# Computed density of states near the Fermi level, work function and net spin moment per atom, films that contain iron

Below are density of states near the Fermi level, work function and net spin moment per atom of 7 films that contain iron. All values come from PBEsol calculations run in Quantum ESPRESSO. Relaxation was done separately, with PBE, ahead of these calculations.

```
crystal       crystal structure                     film  DOS within 0.2 eV of the Fermi level (states/eV per atom)  work function (eV)  net moment per atom (μB)
Fe3Pt(111)                    –   9 Å, Fe at the surface                                                       1.21                 4.9                     2.221
Fe3Ni2(0001)                  –   8 Å, Fe at the surface                                                       1.40                 3.9                     2.015
FeCo2(0001)               P-3m1                   18.5 Å                                                       1.19                 5.1                     1.986
FeNi(101)                     –   8 Å, Fe at the surface                                                       0.92                 5.0                     1.717
FeNi3(111)                    –   8 Å, Ni at the surface                                                       0.86                 5.1                     1.226
Al3Fe2(0001)                  –  12 Å, Fe at the surface                                                       1.14                 4.9                     1.022
KFe2As2(101)             I4/mmm                    3.6 Å                                                       0.70                 4.2                     0.869
```

Crystals with a higher density of states near the Fermi level mostly have a larger net spin moment per atom. Fe3Ni2(0001) and Fe3Pt(111) run against this: Fe3Ni2(0001) has the higher density of states near the Fermi level (1.40 states/eV per atom against 1.21 states/eV per atom), yet its net spin moment per atom is smaller, 2.015 μB against 2.221 μB. The net spin moment per atom spans 0.869 μB (KFe2As2(101)) to 2.221 μB (Fe3Pt(111)).